For 7 crystals that contain germanium, maximum atomic spin moments were computed with HSE06, using VASP 6.6.1, and are collected below. For the structures, a prior PBE relaxation was used. The mean atomic mass is not a calculated result but follows directly from the formula.

\begin{tabular}{lrrr}
\hline
crystal & structure & mean atomic mass (u) & max. spin moment of an atom (μB) \\
\hline
MnGeO4 & Cmmm & 31.93 & 2.95 \\
V4GeS8 & F-43m & 40.99 & 1.26 \\
Fe3GeS4O & P-6m2 & 42.71 & 3.57 \\
MnGeS2 & C2/m & 47.92 & 4.46 \\
EuGeN2 & P3m1 & 63.15 & 6.41 \\
FeGe & P2\_13 & 64.24 & 2.54 \\
CoGe & CsCl type & 65.78 & 1.18 \\
\hline
\end{tabular}

No clear relation between maximum atomic spin moment and mean atomic mass shows up in this table. Of all entries, EuGeN2 comes out with the largest maximum atomic spin moment (6.41 μB) and CoGe with the smallest maximum atomic spin moment (1.18 μB).